For this exercise I calculated the volume per atom and minimum direct gap of 9 crystals that contain zirconium with TM, running VASP 6.6.1, and collected the results in the table below. I did not calculate the mean atomic mass. It comes directly from the chemical formula.

| crystal | structure | mean atomic mass (u) | volume per atom (Å³) | minimum direct gap (eV) |
|---|---|---|---|---|
| ZrSi3O8 | Cmmm | 25.3 | 9.09 | 2.9 |
| Ca2ZrTiO6 | P4/mmm | 31.5 | 12.85 | 2.1 |
| MgZrN2 | R-3m | 35.9 | 11.38 | 2.1 |
| ZrGeO3 | cubic perovskite | 42.4 | 13.89 | 1.8 |
| Ba2ZrTiO6 | P4mm | 51.0 | 13.94 | 2.5 |
| ZrHf3O8 | Amm2 | 62.9 | 11.06 | 4.6 |
| ZrTiPb2O6 | P4/mmm | 64.9 | 13.40 | 1.7 |
| MgZrInIr | F-43m | 105.6 | 17.72 | 1.4 |
| MgZrTlIr | F-43m | 128.0 | 18.06 | 1.1 |

The largest minimum direct gap in the table belongs to ZrHf3O8 (4.6 eV), the smallest to MgZrTlIr (1.1 eV). On the whole, minimum direct gap falls as volume per atom rises in this table, though not in every case. Among the exceptions I count Ba2ZrTiO6 and ZrTiPb2O6. Here the crystal with the larger volume per atom, Ba2ZrTiO6 (13.94 Å³ against 13.40 Å³), has the larger minimum direct gap (2.5 eV against 1.7 eV). If I take only the 6 crystals that contain oxygen, the mean minimum direct gap is 2.6 eV. Without them it is 1.5 eV.